## Change in volume per atom and distance to the site's neighbours of point defects in crystals that contain sulfur

For 13 point defects in crystals that contain sulfur, the change in volume per atom and distance to the site's neighbours were calculated with PET-OMat-S+D3(BJ) using UPET, and the results are collected below.

| crystal | crystal structure | defect | change in volume (%) | mean distance to neighbours (Å) |
|---|---|---|---|---|
| ZrHf2Se5S | P3m1 | In-doped, cell of 63 atoms | 0.31 | 2.7625 |
| HfSn3Se6S2 | P3m1 | As-doped, cell of 36 atoms | -1.04 | 2.6877 |
| CdS | rock salt | Sc-doped, cell of 32 atoms | -0.24 | 2.6198 |
| GaInSeS | P-6m2 | Mg-doped, cell of 32 atoms | -0.62 | 2.5860 |
| ZrS2 | CdI2 type | P-doped, cell of 27 atoms | -0.15 | 2.5700 |
| ZrHf2Se3S3 | P3m1 | 12.5% Nb | -1.42 | 2.5669 |
| Sn5Se6S4 | P-3m1 | 25% P | -1.91 | 2.5405 |
| Mo4Se7S | P3m1 | W-doped, cell of 36 atoms | 0.06 | 2.5266 |
| Zn2In2S5 | R3m | Cd-doped, cell of 36 atoms | 1.12 | 2.5119 |
| W2SeS3 | P-3m1 | 8.33% Nb | 0.46 | 2.5029 |
| MgZn2CdS4 | P3m1 | 25% P | -0.46 | 2.4794 |
| Al8Se5S3 | P3m1 | Zn-doped, cell of 48 atoms | -0.45 | 2.4644 |
| WS2 | P6_3/mmc | Mn-doped, cell of 24 atoms | -1.57 | 2.3128 |

The change in volume per atom and the distance to the site's neighbours vary largely independently of each other across the table.